Calculated values of effective hole mass, effective electron mass and elastic constant C11 for crystals that contain arsenic

The table lists the effective hole mass, effective electron mass and elastic constant C11 of 18 crystals that contain arsenic, which we calculate with PBEsol in the unnamed plane-wave code.

\begin{tabular}{lrrr}
\hline
crystal & hole mass (mₑ) & electron mass (mₑ) & C11 (GPa) \\
\hline
Ga4SbAsP2 (I-42m) & 0.113 & 0.1 & 111 \\
AlGa2As3 (I-4m2) & 0.126 & 0.1 & 134 \\
ZnGa2SiAs4 (I-42m) & 0.131 & 0.1 & 113 \\
Ga2AsP (P-4m2) & 0.144 & 0.1 & 149 \\
AlInAs2 (I-42d) & 0.152 & 0.1 & 93 \\
AlGa2As2P (P3m1) & 0.165 & 0.1 & 142 \\
Al7Sb6As (R3m) & 0.189 & 0.1 & 100 \\
ZnAl2SiAs4 (I-42m) & 0.210 & 0.4 & 111 \\
MgSiAs2 (I-42d) & 0.218 & 0.3 & 99 \\
Al4SbAs2P (R3m) & 0.264 & 0.3 & 125 \\
Al6AsP5 (P3m1) & 0.382 & 0.3 & 153 \\
Na4HgAs2 (R-3m) & 0.584 & 0.2 & 43 \\
RbLuAsI (R3m) & 0.749 & 0.7 & 56 \\
Sc3AgAs2Se2 (P-4m2) & 0.916 & 1.3 & 72 \\
Cs4CdAsP (R3m) & 1.132 & 0.3 & 23 \\
Rb3As5O9 (P31m) & 1.852 & 0.6 & 29 \\
Sr3LiAsO6 (R-3c) & 1.989 & 0.4 & 213 \\
CaBiAsO6 (P312) & 3.724 & 0.4 & 231 \\
\hline
\end{tabular}

The elastic constant C11 is highest for CaBiAsO6, at 231 GPa, and lowest for Cs4CdAsP, at 23 GPa. We find no clear link between elastic constant C11 and effective electron mass here. Among the crystals that contain oxygen, 3 in all, the mean elastic constant C11 is 158 GPa. For the rest it is 102 GPa.